## Results for crystals that contain silicon: effective electron mass, bulk modulus and Poisson's ratio

The effective electron mass, bulk modulus and Poisson's ratio of 15 crystals that contain silicon are listed below. They were computed with VASP, using PBEsol.

<table>
<tr><th>crystal</th><th>electron mass (mₑ)</th><th>bulk modulus (GPa)</th><th>Poisson's ratio</th></tr>
<tr><td>Sr2SiCN4 (C2/m)</td><td>0.570</td><td>43</td><td>0.3280</td></tr>
<tr><td>Rb2SiF6 (Fm-3m)</td><td>0.530</td><td>21</td><td>0.3118</td></tr>
<tr><td>In2SiF6 (Fm-3m)</td><td>0.506</td><td>25</td><td>0.4223</td></tr>
<tr><td>Si3SnC2 (P321)</td><td>0.385</td><td>137</td><td>0.2254</td></tr>
<tr><td>MgSiO3 (Cm)</td><td>0.385</td><td>84</td><td>0.3012</td></tr>
<tr><td>Zn3Si2GeC3S3 (P31m)</td><td>0.367</td><td>130</td><td>0.2416</td></tr>
<tr><td>Mg2SiPbP4 (I-4)</td><td>0.338</td><td>63</td><td>0.3151</td></tr>
<tr><td>ZnSiO3 (R-3)</td><td>0.333</td><td>206</td><td>0.3499</td></tr>
<tr><td>Si2GeSnO8 (Cmm2)</td><td>0.306</td><td>246</td><td>0.2515</td></tr>
<tr><td>SnSiO4 (Cmmm)</td><td>0.271</td><td>243</td><td>0.2745</td></tr>
<tr><td>SiGe (I-4m2)</td><td>0.260</td><td>82</td><td>0.2204</td></tr>
<tr><td>SiGe2SnO8 (Cmmm)</td><td>0.253</td><td>229</td><td>0.2613</td></tr>
<tr><td>Sr2SiGeO6 (Pmma)</td><td>0.248</td><td>199</td><td>0.2138</td></tr>
<tr><td>InSiCN (P3m1)</td><td>0.221</td><td>172</td><td>0.2587</td></tr>
<tr><td>SiPbC2 (P3m1)</td><td>0.115</td><td>145</td><td>0.2342</td></tr>
</table>

At the top of the range in effective electron mass stands Sr2SiCN4, with 0.570 mₑ. At the bottom stands SiPbC2, with 0.115 mₑ. The table shows an inverse link. A larger effective electron mass mostly comes with a lower bulk modulus.

Compare Si2GeSnO8 with SiPbC2. The effective electron mass is larger for Si2GeSnO8 (0.306 mₑ) than for SiPbC2 (0.115 mₑ). Still, the bulk modulus of Si2GeSnO8 is higher, at 246 GPa against 145 GPa. Compare Mg2SiPbP4 with ZnSiO3. Their values of effective electron mass are close, at 0.338 mₑ and 0.333 mₑ. Their values of bulk modulus are not: 63 GPa and 206 GPa.

A calculated crystal is not necessarily one that can be made. These calculations do not decide this. Some of the crystals here are known only on paper.